### Computed maximum zone-centre phonon frequency without LO shift, minimum optical phonon frequency and lattice parameter c for crystals of space group I-4 that contain sulfur

The table lists the maximum zone-centre phonon frequency without LO shift, minimum optical phonon frequency and lattice parameter c of 6 crystals of space group I-4 that contain sulfur. All values were calculated with LDA in CP2K.

```
crystal     max. phonon at Γ, no LO shift (cm⁻¹)  min. optical phonon at Γ (cm⁻¹)    c (Å)
GaTlCu2S4                                    336                            68.75  10.8007
ZnCuAgGeS4                                   369                            59.65  10.8576
YGaCu2S4                                     356                            58.83  11.1306
ZnCuAgSnS4                                   336                            55.50  11.0133
AlGaAg2S4                                    434                            35.51  10.4076
YInAg2S4                                     326                            25.97  11.8491
```

The lattice parameter c is largest for YInAg2S4 and smallest for AlGaAg2S4. Where the lattice parameter c is larger, the maximum zone-centre phonon frequency without LO shift is usually lower. Compare YGaCu2S4 and GaTlCu2S4. The lattice parameter c is 11.1306 Å for YGaCu2S4 and 10.8007 Å for GaTlCu2S4. The maximum zone-centre phonon frequency without LO shift of YGaCu2S4, 356 cm⁻¹, is nevertheless higher than that of GaTlCu2S4, 336 cm⁻¹. For the 3 crystals that contain gallium, the mean lattice parameter c is 10.7796 Å, against 11.2400 Å for the rest.